Formation energy, mean nearest-neighbour distance and Poisson's ratio for a set of crystals of two elements

Calculations with PBEsol in SIESTA give the formation energy, mean nearest-neighbour distance and Poisson's ratio for each of the 13 crystals of two elements in the table.

| crystal | formation energy (eV/atom) | mean nearest-neighbour distance (Å) | Poisson's ratio |
|---|---|---|---|
| Mg3P2 (P-3m1) | −0.634 | 2.60 | 0.29 |
| BaPb2 (CdI2 type) | −0.551 | 3.23 | 0.30 |
| AgCl (rock salt) | −0.488 | 2.73 | 0.43 |
| WP (WC type) | −0.484 | 2.45 | 0.26 |
| GeS2 (I-42d) | −0.327 | 2.26 | 0.22 |
| SiC (zinc blende) | −0.260 | 1.90 | 0.17 |
| Al3Ni (Cu3Au type) | −0.206 | 2.69 | 0.34 |
| Al3Cu (P4/mmm) | −0.113 | 2.64 | 0.27 |
| FeNi3 (Cu3Au type) | −0.092 | 2.47 | 0.30 |
| TiCu (CsCl type) | −0.038 | 2.63 | 0.44 |
| ZnAg3 (R-3m) | −0.016 | 2.76 | 0.36 |
| CuAu3 (Cu3Au type) | −0.015 | 2.81 | 0.40 |
| InPb (R-3m) | −0.001 | 3.41 | 0.43 |

The Poisson's ratio ranges from 0.17 for SiC to 0.44 for TiCu. The mean nearest-neighbour distance mostly follows the Poisson's ratio: crystals with a higher Poisson's ratio generally show a larger mean nearest-neighbour distance. An exception can be seen in TiCu and BaPb2. With a Poisson's ratio of 0.44 against 0.30, TiCu has the higher Poisson's ratio, and still its mean nearest-neighbour distance is smaller: 2.63 Å against 3.23 Å for BaPb2.